Here we have 14 films that contain magnesium. Their density of states near the Fermi level and work function were computed with PBEsol, using Quantum ESPRESSO.

| crystal | crystal structure | film | DOS within 0.2 eV of the Fermi level (states/eV per atom) | work function (eV) |
|---|---|---|---|---|
| BaCaMg4(10-10) | – | 11 Å, Ba at the surface | 0.9 | 2.524 |
| MgSi(010) | P-1 | 17.3 Å | 0.3 | 3.188 |
| LaMg2Ni(001) | Cmcm | 12.4 Å | 0.5 | 3.289 |
| Y3Mg3AlTl2(10-10) | – | 13 Å, Al at the surface | 0.8 | 3.333 |
| YMgTl(10-10) | P-62m | 19.4 Å | 0.5 | 3.449 |
| MgPb(100) | – | 11 Å, Mg at the surface | 0.5 | 3.807 |
| Mg2InAu(0001) | – | 8 Å, In at the surface | 0.4 | 3.887 |
| Mg3Ru2(001) | P4_132 | 6.9 Å | 0.5 | 3.910 |
| Mg2ZnNiSn2(11-20) | R3m | 4.4 Å | 0.6 | 4.024 |
| MgZr3(111) | Cu3Au type | 10.2 Å | 1.3 | 4.080 |
| Mg2CdAu(110) | Heusler | 9.4 Å | 0.3 | 4.115 |
| MgAl2(0001) | CdI2 type | 7.2 Å | 0.6 | 4.117 |
| KMg3Hg2Bi3(100) | – | 7 Å, Hg at the surface | 0.7 | 4.387 |
| MgNi4S6(0001) | R-3 | 5.3 Å | 0.9 | 4.847 |

At one end of the work function range we find MgNi4S6(0001) with 4.847 eV, and at the other end BaCaMg4(10-10) with 2.524 eV. There is no obvious pattern linking the work function to the density of states near the Fermi level in these results. MgZr3(111) and Mg2CdAu(110) have nearly the same work function (4.080 eV and 4.115 eV), but clearly different densities of states near the Fermi level: 1.3 states/eV per atom against 0.3 states/eV per atom.